The table lists the maximum gap near the Fermi level and maximum atomic spin moment of 10 point defects in crystals that contain tantalum, calculated with PBEsol in the unnamed plane-wave code.

| crystal | crystal structure | defect | max. gap near the Fermi level (eV) | max. spin moment of an atom (μB) |
|---|---|---|---|---|
| Ta2O5 | Cmmm | 12.5% Pd | 0.955 | 0.199 |
| Ba2LaTaO6 | Pmm2 | Ta interstitial, cell of 31 atoms | 1.080 | 0.186 |
| Ta3NbN4O4 | Cm | 12.5% C | 1.359 | 0.300 |
| Ba2TaBiO6 | R-3 | Ta-on-Ba antisite, cell of 40 atoms | 1.764 | 0.101 |
| KTaO3 | cubic perovskite | O vacancy, cell of 39 atoms | 1.901 | 0.003 |
| LiTaO3 | R3c | 7.14% Te | 2.172 | 0.156 |
| Y2TaNbO8 | C2 | Nb-on-Y antisite (site 1 of 2), cell of 24 atoms | 2.832 | 0.785 |
| LuYTa2O8 | C2 | 6.25% N | 3.044 | 0.491 |
| TaInO4 | P2/c | 3.12% H | 3.178 | 0.123 |
| Li5TaO5 | C2/m | Hf-doped, cell of 66 atoms | 3.754 | 0.136 |

The maximum atomic spin moment spans from 0.003 μB for the O vacancy in KTaO3 to 0.785 μB for the Nb-on-Y antisite in Y2TaNbO8. In this table, the maximum atomic spin moment and the maximum gap near the Fermi level vary largely independently of each other.